### Calculated formation energy and mean nearest-neighbour distance of crystals that contain tungsten

The table below lists 14 crystals that contain tungsten with their formation energy and mean nearest-neighbour distance, all calculated with r2SCAN in VASP 6.6.1.

| crystal | formation energy (eV/atom) | mean nearest-neighbour distance (Å) |
|---|---|---|
| HfWC (P3m1) | -0.5085 | 2.1851 |
| Ti2TaRu4W (P4/mmm) | -0.4016 | 2.6870 |
| K2WBrCl5 (I4mm) | -1.4810 | 2.6305 |
| TaW2Mo (P2/m) | -0.0806 | 2.7445 |
| WSiGe (Cm) | -0.0686 | 2.6194 |
| BeWO4 (F-43m) | -2.4911 | 1.6420 |
| TiWSi4 (Cmmm) | -0.3392 | 2.6187 |
| Hf3W3C5 (Cm) | -0.5796 | 2.1273 |
| Ru3WO8 (P2/m) | -1.4718 | 1.9317 |
| TiWSi2O8 (Imm2) | -2.6690 | 1.7916 |
| HfW2MoSi5 (Cm) | -0.2139 | 2.5894 |
| Hf3WMo2N6 (P-62m) | -0.9974 | 2.1763 |
| Ta2W2Mo3 (C2/m) | -0.0986 | 2.7468 |
| HfTiW2O8 (P2/m) | -2.6990 | 1.9877 |

There is a tendency for the mean nearest-neighbour distance to be larger where the formation energy is higher. Compare HfWC with K2WBrCl5: at -0.5085 eV/atom against -1.4810 eV/atom, the formation energy of HfWC is higher, while its mean nearest-neighbour distance of 2.1851 Å is smaller than the 2.6305 Å of K2WBrCl5. The trend also fails for WSiGe and Ti2TaRu4W. For WSiGe the formation energy is -0.0686 eV/atom, against -0.4016 eV/atom for Ti2TaRu4W, so its formation energy is higher. Its mean nearest-neighbour distance, however, is smaller: 2.6194 Å compared with 2.6870 Å. A close match in formation energy does not mean a close mean nearest-neighbour distance. K2WBrCl5 and Ru3WO8 have -1.4810 eV/atom and -1.4718 eV/atom, but 2.6305 Å and 1.9317 Å.